**Data on mean nearest-neighbour distance, elastic constant C11 and elastic constant C44 for crystals that contain tantalum**

Listed below are 19 crystals that contain tantalum with their mean nearest-neighbour distance, elastic constant C11 and elastic constant C44, all calculated with PET-OMAD-S in UPET.

<table>
<tr><th>crystal</th><th>structure</th><th>mean nearest-neighbour distance (Å)</th><th>C11 (GPa)</th><th>C44 (GPa)</th></tr>
<tr><td>TiTaNb2</td><td>Heusler</td><td>2.819</td><td>170.1</td><td>16.86</td></tr>
<tr><td>TaP</td><td>rock salt</td><td>2.508</td><td>401.1</td><td>32.01</td></tr>
<tr><td>Ta8W</td><td>I4/mmm</td><td>2.794</td><td>216.2</td><td>32.86</td></tr>
<tr><td>TaGaC2</td><td>P3m1</td><td>2.022</td><td>258.8</td><td>36.02</td></tr>
<tr><td>TaSi5C6</td><td>P3m1</td><td>1.910</td><td>412.4</td><td>47.03</td></tr>
<tr><td>Ta3Ge5</td><td>P4/mmm</td><td>2.785</td><td>108.6</td><td>52.01</td></tr>
<tr><td>YTaGa3Ag3</td><td>P-4m2</td><td>2.837</td><td>135.7</td><td>54.65</td></tr>
<tr><td>Hf4Ta5VSi6</td><td>P3</td><td>2.606</td><td>305.2</td><td>60.72</td></tr>
<tr><td>Ti3TaGe2</td><td>I4mm</td><td>2.614</td><td>177.6</td><td>62.53</td></tr>
<tr><td>HfTa2Nb2N5</td><td>I4/mmm</td><td>2.181</td><td>488.2</td><td>85.53</td></tr>
<tr><td>TaNi2</td><td>I4/mmm</td><td>2.569</td><td>264.8</td><td>87.75</td></tr>
<tr><td>TaAl2W5</td><td>P-4m2</td><td>2.561</td><td>454.7</td><td>94.75</td></tr>
<tr><td>TiTaGe2</td><td>R-3m</td><td>2.566</td><td>210.5</td><td>98.39</td></tr>
<tr><td>Rb2TaNbO6</td><td>Fm-3m</td><td>2.178</td><td>388.4</td><td>99.35</td></tr>
<tr><td>Ta3ZnMo3Ge</td><td>R3</td><td>2.570</td><td>323.8</td><td>107.27</td></tr>
<tr><td>TaMoN</td><td>I-4m2</td><td>2.101</td><td>533.5</td><td>115.34</td></tr>
<tr><td>TiTaAl2Ru4</td><td>R-3m</td><td>2.613</td><td>368.6</td><td>116.56</td></tr>
<tr><td>TaO</td><td>Pm-3m</td><td>2.094</td><td>532.5</td><td>122.80</td></tr>
<tr><td>TaVN2</td><td>P31m</td><td>2.005</td><td>484.9</td><td>176.00</td></tr>
</table>

At 533.5 GPa, the elastic constant C11 of TaMoN is the highest listed. Ta3Ge5 sits at the other end with 108.6 GPa. Elastic constant C11 and mean nearest-neighbour distance tend to move in opposite directions here: where the elastic constant C11 is higher, the mean nearest-neighbour distance is usually smaller. TaAl2W5 and TaGaC2 run against this tendency: TaAl2W5 has the higher elastic constant C11 of the two (454.7 GPa against 258.8 GPa), yet its mean nearest-neighbour distance is larger (2.561 Å against 2.022 Å). TaMoN is another exception: its elastic constant C11 is higher than that of TaSi5C6 (533.5 GPa vs. 412.4 GPa), yet its mean nearest-neighbour distance is larger (2.101 Å vs. 1.910 Å). Splitting the table, the 3 crystals that contain nitrogen average 502.2 GPa in elastic constant C11, while the others average 295.6 GPa.